### Calculated density and band gap for crystals of 5 elements

For 17 crystals of 5 elements, we compute the density and band gap with PBEsol, using Quantum ESPRESSO 7.5, and collect the results in the table below.

```
crystal	structure	density (g/cm³)	band gap (eV)
Zr4Ta4SiCN4	C222	10.245	0.0
TaNbVCN2	Amm2	9.495	0.0
TaNbAl2Pb4O12	I4/mmm	9.223	1.1
SrHfTiPbO6	F-43m	7.984	2.6
Zr12AlInCo2Sb2	P-6	7.247	0.0
Ti4NbRuC3N3	Pm	6.496	0.0
Cd10Hg2Te10SeS	P1	6.100	0.2
In2CuAgTe2Se2	C2	5.958	0.0
ScZn2GaIn2O8	Pm	5.931	1.6
Y4Mg2Ni2CuAg	Amm2	5.533	0.0
AlIn4SbAs3P	P1	5.222	0.2
CsRbInAgI6	F-43m	4.997	0.0
SrCaScTcO6	F-43m	4.930	0.0
Al2Ga3InP3N3	P31m	4.485	0.0
RbTiCuPN	Pmm2	4.028	0.4
Cs4NaLiSb2Cl12	I4/mmm	3.418	1.0
CaLiMg3B3N6	R-3m	2.659	2.2
```

Of all the crystals here, Zr4Ta4SiCN4 shows the highest density, at 10.245 g/cm³, while CaLiMg3B3N6 shows the lowest density, at 2.659 g/cm³. In this table, the density and the band gap show no clear relation.

In2CuAgTe2Se2 and ScZn2GaIn2O8 have nearly the same density (5.958 g/cm³ and 5.931 g/cm³), but their band gaps differ clearly (0.0 eV and 1.6 eV). For the density, we find a mean of 9.654 g/cm³ among the 3 crystals that contain tantalum and a mean of 5.356 g/cm³ among the others.